The table lists 9 crystals that contain oxygen with their minimum direct gaps. We calculated these values with LDA, using SIESTA 5.4.2. All structures had been relaxed with PBE before these calculations. Unlike the other columns, the mean atomic mass comes from the formula.

| crystal | structure | minimum direct gap (eV) | mean atomic mass (u) |
|---|---|---|---|
| MgCd2PbO4 | Amm2 | 1.52 | 65.04 |
| ZrGe3Sn2O9 | P-3m1 | 2.02 | 46.03 |
| Li6TaNbO16 | C2 | 2.02 | 23.81 |
| HfO2 | P2_1/c | 3.87 | 70.16 |
| HfO2 | P4_2/nmc | 4.57 | 70.16 |
| Mg3P2O8 | P2_1/c | 4.93 | 20.22 |
| SiO2 | P4_12_12 | 5.41 | 20.03 |
| Al2O3 | R-3c | 5.83 | 20.39 |
| SiO2 | I4_1/amd | 6.28 | 20.03 |

At 6.28 eV, SiO2 (I4_1/amd) shows the largest minimum direct gap of the set. MgCd2PbO4 shows the smallest, with 1.52 eV. We observe an inverse trend between the minimum direct gap and the mean atomic mass. Exceptions may occur. The trend does not hold for HfO2 (P4_2/nmc) and ZrGe3Sn2O9. HfO2 (P4_2/nmc) has a minimum direct gap of 4.57 eV, which is larger than the 2.02 eV of ZrGe3Sn2O9. Its mean atomic mass of 70.16 u is still higher than the 46.03 u of ZrGe3Sn2O9.